This data set lists the distance to the site's neighbours and change in volume per atom of 12 point defects in crystals that contain tungsten. All values were calculated with MACE-MPA-0 in MACE 0.3.16.

```
crystal	crystal structure	defect	mean distance to neighbours (Å)	change in volume (%)
AlW3C2	P6_3/mmc	25% In	2.9902	1.817
TaNbW2	P2/m	25% Zr	2.8467	1.251
Ti2WMoSi4	Pmm2	6.25% Ge, +1.5% biaxial strain in the (001) plane	2.8370	2.288
WMoN2	P-6m2	11.1% Sn	2.7942	7.992
W	bcc	12.5% Nb	2.7645	1.658
K2TiWO6	Amm2	Cl-doped, cell of 30 atoms	2.6932	8.451
CrWSi4	C2/m	Mn-doped, cell of 36 atoms	2.5368	-0.235
Zr3W3C5	Cm	16.7% Hf	2.2644	-0.404
Hf2Nb3WN6	P3m1	Zr-doped, cell of 48 atoms	2.2288	0.917
NbWCN	P3m1	16.7% Ti	2.2064	-0.817
WO3	Cmcm	4.17% F	2.1017	0.431
WGe2SnO8	Cmm2	Ga-doped, cell of 24 atoms	2.0069	0.148
```

Crystals with a larger change in volume per atom generally also have a larger distance to the site's neighbours, although the pattern is not without exceptions. One counter-example is Cl-doped K2TiWO6, whose change in volume per atom of 8.451 % is larger than the 1.251 % of TaNbW2 with 25% Zr. Even so, its distance to the site's neighbours is smaller, at 2.6932 Å compared with 2.8467 Å. At 8.451 %, the change in volume per atom of Cl-doped K2TiWO6 is the largest in the table, whereas that of NbWCN with 16.7% Ti, at -0.817 %, is the smallest.